# Computed volume per atom and density for crystals of space group P4mm

We ran MACE-MPA-0 in MACE on 18 crystals of space group P4mm. What came out is the volume per atom and density you see in the table. The mean atomic mass is here for reference. It's fixed by the formula, not computed.

| crystal | mean atomic mass (u) | volume per atom (Å³) | density (g/cm³) |
|---|---|---|---|
| Li2Fe2AsP | 38.58 | 13.915 | 4.60 |
| PdRuSiGe | 77.05 | 14.469 | 8.84 |
| CeTi2Si2Sb | 68.96 | 20.426 | 5.61 |
| ZrGeO3 | 42.37 | 14.647 | 4.80 |
| BaPd2AsP | 91.21 | 21.775 | 6.96 |
| LiLaZn4Ge4 | 69.79 | 19.707 | 5.88 |
| BiFeO3 | 62.56 | 14.257 | 7.29 |
| TiZnNiCu | 58.87 | 13.438 | 7.28 |
| LiSnO3 | 34.73 | 13.795 | 4.18 |
| NaBiO2 | 65.99 | 16.633 | 6.59 |
| MoTeO6 | 39.94 | 14.223 | 4.66 |
| AlBiO3 | 56.79 | 12.376 | 7.62 |
| LaZn2PC | 62.53 | 18.276 | 5.68 |
| Ba2SrTi3O9 | 43.32 | 13.046 | 5.51 |
| CrBiO3 | 61.79 | 12.644 | 8.12 |
| CaLi2ZrAs4 | 55.61 | 19.204 | 4.81 |
| Hf3TiC2N2 | 79.42 | 11.630 | 11.34 |
| NiBiO3 | 63.13 | 12.150 | 8.63 |

For the density, the two ends are Hf3TiC2N2 at 11.34 g/cm³ and LiSnO3 at 4.18 g/cm³. Now compare the density with the mean atomic mass. A higher density mostly comes with a higher mean atomic mass. But look at AlBiO3 and CeTi2Si2Sb. AlBiO3 has the higher density, 7.62 g/cm³ against 5.61 g/cm³. Yet its mean atomic mass is lower: 56.79 u against 68.96 u. CeTi2Si2Sb has heavier atoms than AlBiO3. Still, CeTi2Si2Sb is the less dense one. That is because its atoms take up more room: 20.426 Å³ per atom against 12.376 Å³. The volume difference is the whole story here. Here's another one. CrBiO3 has the higher density, 8.12 g/cm³ against 5.88 g/cm³ for LiLaZn4Ge4. But its mean atomic mass is lower: 61.79 u against 69.79 u. LiLaZn4Ge4 is less dense than CrBiO3, although its atoms weigh more. The reason is the volume per atom: 19.707 Å³ for LiLaZn4Ge4, 12.644 Å³ for CrBiO3. Density is mass over that volume. Average the density over the 4 crystals that contain lithium. You get 4.87 g/cm³. Over the rest, 7.07 g/cm³. Compare CeTi2Si2Sb and Ba2SrTi3O9. The density is almost the same, 5.61 g/cm³ and 5.51 g/cm³. The mean atomic mass isn't: 68.96 u against 43.32 u.